This table gives density of states near the Fermi level and surface energy for 8 films with (110) faces. None of these values are measured. They come from PBEsol calculations carried out in VASP.

```
crystal        crystal structure    film  DOS within 0.2 eV of the Fermi level (states/eV per atom)  surface energy (J/m²)
WMoN(110)                   Imma   7.4 Å                                                       0.59                    3.0
ZrN(110)               rock salt  11.2 Å                                                       0.40                    2.9
Fe5Co4Ni(110)             P4/mmm   4.0 Å                                                       0.77                    2.4
CrAlCo2(110)             Heusler   4.0 Å                                                       1.12                    2.4
TaVWSi6(110)                I4mm   4.5 Å                                                       0.66                    2.3
LaAg2(110)                  Imma   8.0 Å                                                       0.89                    1.1
LiInCuAu(110)              F-43m   8.8 Å                                                       0.39                    0.9
K(110)                       bcc   3.7 Å                                                       0.76                    0.1
```

In this table there is no clear relation between the density of states near the Fermi level and the surface energy. The density of states near the Fermi level ranges from 0.39 states/eV per atom for LiInCuAu(110) to 1.12 states/eV per atom for CrAlCo2(110).